### Calculated values for crystals that contain titanium, density, formation energy and mean nearest-neighbour distance

For 9 crystals that contain titanium we calculated the density, formation energy and mean nearest-neighbour distance with PET-OMAD-S, using UPET. The results are collected in the table below. Unlike the other columns, the mean atomic mass needs no calculation, since the formula alone determines it.

```
crystal,structure,density (g/cm³),mean atomic mass (u),formation energy (eV/atom),mean nearest-neighbour distance (Å)
Ti6GaSiB,P-6,5.011,44.0,-0.58,2.4756
Ti3CN2,I4/mmm,5.371,30.6,-1.66,2.1014
TiNb2Si6,C222,5.220,44.7,-0.66,2.5483
Ti3InGe,Pm-3m,5.399,66.2,0.11,2.5282
TiTa2Al,P4/mmm,10.813,109.2,-0.05,2.7950
ZrTiN2,C2/m,6.534,41.8,-1.91,2.1625
HfTi3Si4,Pmmn,5.963,54.3,-0.60,2.5997
Ba2TiNbS6,P-3m1,4.526,60.8,-1.65,2.6195
HfTiCN,R3m,9.762,63.1,-1.49,2.1859
```

The mean nearest-neighbour distance spans a range from 2.1014 Å for Ti3CN2 up to 2.7950 Å for TiTa2Al. In most rows, a higher mean atomic mass is paired with a larger mean nearest-neighbour distance. Treat this as a tendency, not a rule. When HfTiCN and TiNb2Si6 are compared, the tendency is reversed: HfTiCN has the higher mean atomic mass, 63.1 u against 44.7 u, yet its mean nearest-neighbour distance is smaller, 2.1859 Å against 2.5483 Å.